A table of 8 crystals that contain tellurium is given below, with the density and volume per atom of each. These quantities were computed with PBEsol, and VASP 6.6.1 was used for the calculations.

| crystal | density (g/cm³) | volume per atom (Å³) |
|---|---|---|
| Na2V3TeS6 (P-62m) | 3.941 | 18.217 |
| Mg2ZnTe3 (P-3m1) | 5.545 | 24.796 |
| YInTeSe (R3m) | 5.754 | 29.600 |
| ScAgTe2 (R3m) | 6.031 | 28.084 |
| CdCoTe2 (Cm) | 6.359 | 27.848 |
| Ge3SnTe4 (C2/m) | 6.498 | 27.054 |
| Sn2TeSe (Pmc2_1) | 6.540 | 28.184 |
| InPbTe2 (P4/mmm) | 7.594 | 31.555 |

For InPbTe2, the density is highest in the table, at 7.594 g/cm³. For Na2V3TeS6, it is lowest, at 3.941 g/cm³. As a rule, crystals with a higher density are seen to have a larger volume per atom as well, although there are exceptions. Not all crystals follow the trend, as Ge3SnTe4 and YInTeSe show. The density is higher for Ge3SnTe4 (6.498 g/cm³ versus 5.754 g/cm³), but the volume per atom of Ge3SnTe4, 27.054 Å³, is smaller than that of YInTeSe, 29.600 Å³. Density equals mean atomic mass divided by volume per atom. With the mass in u and the volume in Å³, a factor of 1.6605 converts the quotient to g/cm³.